## Change in volume per atom and distance to the site's neighbours, calculated for point defects in crystals that contain bromine

The table lists the change in volume per atom and distance to the site's neighbours of 15 point defects in crystals that contain bromine, calculated with PET-OMat-S+D3(BJ) in UPET.

```
crystal      crystal structure                                                               defect  change in volume (%)  mean distance to neighbours (Å)
La2Br3Cl3                   Pm                                                             16.7% Se                 1.878                             3.34
K5BrCl4                   R-3m                                                             6.67% Sr                 0.872                             2.94
Mg4AsBr3Cl2              P-62m                                                             12.5% Cu                -1.542                             2.65
MoTe4Br                    P-1                                           Bi-doped, cell of 24 atoms                 1.101                             2.96
Cs2SnBr6                 Fm-3m                                                             16.7% Se                -2.351                             2.60
Al2Se2BrCl                Pmm2                    6.25% Sb, −1.2% biaxial strain in the (001) plane                 0.883                             2.71
Ag3Br2Cl                 P-3m1                                           Mg-doped, cell of 24 atoms                -0.652                             2.64
BeBr2                     Ibam                                           Cl-doped, cell of 30 atoms                -0.671                             2.03
Mg2IBr3                   P3m1                                                              11.1% S                -0.515                             2.40
MgCdI2Br2                 Pmm2                                           Te-doped, cell of 24 atoms                -1.014                             2.75
AuBr                  P4_2/ncm                    6.25% Cd, +1.2% biaxial strain in the (001) plane                 0.934                             2.63
CdHgBr4                  P-4m2  S-doped, +0.75% biaxial strain in the (001) plane, cell of 24 atoms                -2.704                             2.43
In2PBr                  Pmn2_1                                           Te-doped, cell of 32 atoms                 2.216                             2.78
BiSbBr6                     R3                                           Pb-doped, cell of 32 atoms                 1.824                             3.01
Na2BrF                  P4/mmm                                           Cl-doped, cell of 32 atoms                -1.613                             2.65
```

The change in volume per atom and the distance to the site's neighbours broadly move together: crystals with a larger change in volume per atom generally have a larger distance to the site's neighbours. For Mg2IBr3 with 11.1% S and Cl-doped Na2BrF the order is different: Mg2IBr3 with 11.1% S has the larger change in volume per atom (-0.515 % versus -1.613 %), while its distance to the site's neighbours (2.40 Å) is smaller than that of Cl-doped Na2BrF (2.65 Å).